Results for crystals of space group P-4m2: band gap and effective hole mass

We computed band gap and effective hole mass with r2SCAN in VASP for 20 crystals of space group P-4m2, and the table gives the results. Before these calculations, the crystal structures were relaxed with a different method, PBEsol. The mean atomic mass simply comes from the formula and is not an output of the calculations.

```
crystal        band gap (eV)  mean atomic mass (u)  hole mass (mₑ)
Cs2Ge2I3Cl3             0.51                 89.81           0.048
AlGa3Sb2As2             0.77                 78.69           0.119
AlInSbP                 0.55                 73.63           0.173
Al2SbAs                 1.07                 62.66           0.222
GaBP2                   0.58                 35.62           0.238
MgCdTe2                 2.10                 97.98           0.336
InBN2                   1.12                 38.41           0.351
YInN2                   0.93                 57.94           0.975
YAlN2                   1.30                 35.98           1.156
ScTaO4                  3.00                 48.32           1.206
TiSiC2                  0.83                 24.99           1.225
YScN2                   2.17                 40.47           1.239
ScNbO4                  2.24                 33.64           1.253
LuTaO4                  2.90                 69.99           1.305
YTaO4                   2.82                 55.64           1.345
YNbO4                   2.07                 40.97           1.370
NbInO4                  2.36                 45.29           1.528
Li4Ti2SiPbO10           2.31                 28.82           1.649
LaTaO4                  2.38                 63.98           4.707
LaNbO4                  1.75                 49.30           8.117
```

Looking at the effective hole mass, LaNbO4 sits at the top with 8.117 mₑ, while Cs2Ge2I3Cl3 is at the bottom with 0.048 mₑ. The effective hole mass and the band gap tend to go up together: where the effective hole mass is larger, the band gap is mostly larger as well. The tendency does not hold for LaNbO4 and ScTaO4. The effective hole mass is 8.117 mₑ for LaNbO4 and 1.206 mₑ for ScTaO4, while the band gap is 1.75 eV and 3.00 eV respectively, so the band gap of LaNbO4 is smaller. A further counterexample: TiSiC2 has a larger effective hole mass than MgCdTe2, 1.225 mₑ compared with 0.336 mₑ, and still its band gap (0.83 eV) is smaller than that of MgCdTe2 (2.10 eV).